This table covers 8 crystals that contain strontium. Its columns show the volume per atom and longitudinal speed of sound. Each value is the result of a calculation with WC, done in SIESTA 5.4.2.

| crystal | structure | volume per atom (Å³) | longitudinal speed of sound (km/s) |
|---|---|---|---|
| BaSrTiSnO6 | F-43m | 13.105 | 7.1 |
| Sr2ZrPbO6 | P4/mmm | 14.768 | 6.2 |
| SrPb3O4 | Pm-3m | 17.433 | 4.1 |
| SrSi2 | CdI2 type | 23.093 | 5.5 |
| SrS2 | I4/mcm | 23.319 | 5.2 |
| SrO | NiAs type | 16.491 | 5.6 |
| SrSe2 | I4/mcm | 27.086 | 4.0 |
| SrSb2O6 | P-31m | 14.838 | 5.4 |

There is a clear trend. A higher longitudinal speed of sound tends to come with a smaller volume per atom. A few crystals may break it. The tendency does not hold for SrSi2 and SrPb3O4. With 5.5 km/s against 4.1 km/s, SrSi2 has the higher longitudinal speed of sound, but with 23.093 Å³ against 17.433 Å³, its volume per atom is larger. Similar longitudinal speed of sound does not mean similar volume per atom. SrSi2 and SrSb2O6 show this, with a longitudinal speed of sound of 5.5 km/s and 5.4 km/s but a volume per atom of 23.093 Å³ and 14.838 Å³. The longitudinal speed of sound ranges from 4.0 km/s for SrSe2 up to 7.1 km/s for BaSrTiSnO6.